Below are 6 sheets that contain molybdenum with their band gap, effective electron mass, mean nearest-neighbour distance and layer spacing, each calculated with rev-vdW-DF2 using VASP 6.6.1.

```
crystal,form,band gap (eV),electron mass (mₑ),mean nearest-neighbour distance (Å),layer spacing (Å)
MoSe2,3 layers,0.994,0.62,2.539,6.521
WMoTe2S2,2 layers,1.156,0.51,2.513,6.890
MoS2,3 layers,1.085,0.68,2.409,6.191
Hg2MoO4,2 layers,1.990,0.48,1.917,5.933
WMo3O12,2 layers,1.165,0.56,1.805,7.253
MoO3,2 layers,1.687,0.61,1.769,7.183
```

As a rule, the band gap is smaller where the mean nearest-neighbour distance is larger, with some exceptions. WMoTe2S2 runs against this trend. Its mean nearest-neighbour distance is larger than that of MoS2 (2.513 Å against 2.409 Å), yet its band gap is larger (1.156 eV against 1.085 eV). The band gap ranges from 0.994 eV for MoSe2 to 1.990 eV for Hg2MoO4.